## Films that contain sulfur: calculated electron affinity, ionisation energy and minimum direct gap

For 11 films that contain sulfur we collect here the electron affinity, ionisation energy and minimum direct gap, obtained from calculations with PW91 in GPAW. Before these calculations, all structures were relaxed with PBE.

<table>
<tr><th>crystal</th><th>crystal structure</th><th>film</th><th>electron affinity (eV)</th><th>ionisation energy (eV)</th><th>minimum direct gap (eV)</th></tr>
<tr><td>Ga2S3(11-20)</td><td>R-3c</td><td>12.4 Å</td><td>5.332</td><td>6.547</td><td>1.214</td></tr>
<tr><td>Mg2SeS(11-20)</td><td>P3m1</td><td>10.4 Å</td><td>3.318</td><td>6.336</td><td>3.019</td></tr>
<tr><td>GaInS3(11-20)</td><td>R3c</td><td>12.9 Å</td><td>4.871</td><td>6.196</td><td>1.343</td></tr>
<tr><td>CdS(110)</td><td>zinc blende</td><td>16.8 Å</td><td>4.735</td><td>6.094</td><td>1.359</td></tr>
<tr><td>MgZn3Se2S2(11-20)</td><td>P3m1</td><td>8.0 Å</td><td>3.742</td><td>6.064</td><td>2.323</td></tr>
<tr><td>AgGaS2(110)</td><td>I-42d</td><td>10.2 Å</td><td>4.449</td><td>6.004</td><td>1.594</td></tr>
<tr><td>CdZnS2(10-10)</td><td>P6_3mc</td><td>3.5 Å</td><td>3.725</td><td>5.854</td><td>2.128</td></tr>
<tr><td>Mg2TeS(010)</td><td>Cm</td><td>6.5 Å</td><td>3.296</td><td>5.723</td><td>2.427</td></tr>
<tr><td>AgBiS2(11-20)</td><td>R-3m</td><td>4.0 Å</td><td>3.492</td><td>4.876</td><td>1.448</td></tr>
<tr><td>Co2SbAsS2(001)</td><td>P2_1</td><td>11.5 Å</td><td>4.607</td><td>4.848</td><td>0.323</td></tr>
<tr><td>WSBr(001)</td><td>F-43m</td><td>10.1 Å</td><td>3.954</td><td>4.673</td><td>0.719</td></tr>
</table>

In this set, no crystal exceeds Ga2S3(11-20) in electron affinity (5.332 eV), and none falls below Mg2TeS(010) (3.296 eV). The minimum direct gap and the electron affinity broadly run against each other: where the minimum direct gap is larger, the electron affinity is usually smaller. Compare CdS(110) with WSBr(001). Although CdS(110) has the larger minimum direct gap (1.359 eV versus 0.719 eV), its electron affinity of 4.735 eV is larger than that of WSBr(001), which is 3.954 eV. For the 3 crystals that contain gallium, the electron affinity averages 4.884 eV. The other crystals in the table average 3.859 eV.